Table of lattice parameter c and lattice parameter b for crystals of space group Cmm2

This memo reports lattice parameter c and lattice parameter b for 7 crystals of space group Cmm2. All values come from rVV10 calculations in the unnamed plane-wave code.

```
crystal     c (Å)    b (Å)
CdSn5S6      4.06  21.5387
CdSn5Se6     4.10  22.3065
Ba3Ti2SnO9   4.18  17.2392
Ba3HfTi2O9   4.20  17.2710
Ba3ZrTi2O9   4.22  17.2886
CdSn5O6      4.82  16.3968
WMoTe4       6.22  14.4776
```

A larger lattice parameter c usually goes with a smaller lattice parameter b in this set. One exception is Ba3ZrTi2O9 compared with Ba3Ti2SnO9. Its lattice parameter c is larger (4.22 Å against 4.18 Å), while its lattice parameter b is larger (17.2886 Å against 17.2392 Å). Similar lattice parameters c, 4.10 Å for CdSn5Se6 and 4.18 Å for Ba3Ti2SnO9, go with distinct lattice parameters b, 22.3065 Å and 17.2392 Å. The lattice parameter b ranges from 14.4776 Å for WMoTe4 up to 22.3065 Å for CdSn5Se6.

The calculations say nothing about whether each of these crystals can be made. Some of them exist only on paper.